For 18 crystals that contain caesium, the Young's modulus, elastic constant C33 and elastic constant C44 come from calculations with PET-OMAD-S in UPET 0.3.1. The table collects them.

| crystal | structure | Young's modulus (GPa) | C33 (GPa) | C44 (GPa) |
|---|---|---|---|---|
| CsNa2 | P6_3/mmc | 6 | 11.12 | 1.9 |
| CsKIBr | P4mm | 15 | 18.45 | 3.8 |
| Cs3Rb2I3Br2 | I4/mmm | 12 | 25.18 | 2.3 |
| Cs2IBr | P4/mmm | 12 | 25.23 | 2.4 |
| CsRbH2 | P4/mmm | 20 | 28.59 | 6.3 |
| Cs2AuPBr6 | P4/mmm | 34 | 30.09 | 8.8 |
| Cs2InAuCl6 | P4/mmm | 33 | 33.73 | 8.8 |
| CsLuScAsC | P4mm | 27 | 36.61 | 1.9 |
| Cs3TaO8 | I-42m | 30 | 38.70 | 8.0 |
| Cs2HgSnTe4 | I-42m | 22 | 39.75 | 6.5 |
| Cs2GeSnI6 | P4/m | 23 | 43.41 | 6.1 |
| CsAu4Se3 | P4/mmm | 28 | 45.75 | 16.8 |
| Cs2ScCuCl6 | P-3m1 | 19 | 49.07 | 4.0 |
| Cs2HgO2 | I4/mmm | 26 | 55.51 | 8.5 |
| Cs2SnPbCl6 | P4/mmm | 26 | 57.92 | 4.9 |
| Cs2GeCS | P-6m2 | 44 | 73.87 | 6.7 |
| CsInS2 | R-3m | 54 | 90.94 | 21.8 |
| Cs2PtC2 | P-3m1 | 39 | 287.01 | 3.3 |

In general, a higher Young's modulus goes with a higher elastic constant C33. An exception to the trend: Cs2AuPBr6 has a higher Young's modulus than Cs2ScCuCl6 (34 GPa against 19 GPa), but a lower elastic constant C33 (30.09 GPa against 49.07 GPa). Of all crystals in the table, Cs2PtC2 has the highest elastic constant C33 and CsNa2 the lowest. The 3 crystals that contain carbon have a mean elastic constant C33 of 132.50 GPa. The others have a mean of 39.56 GPa.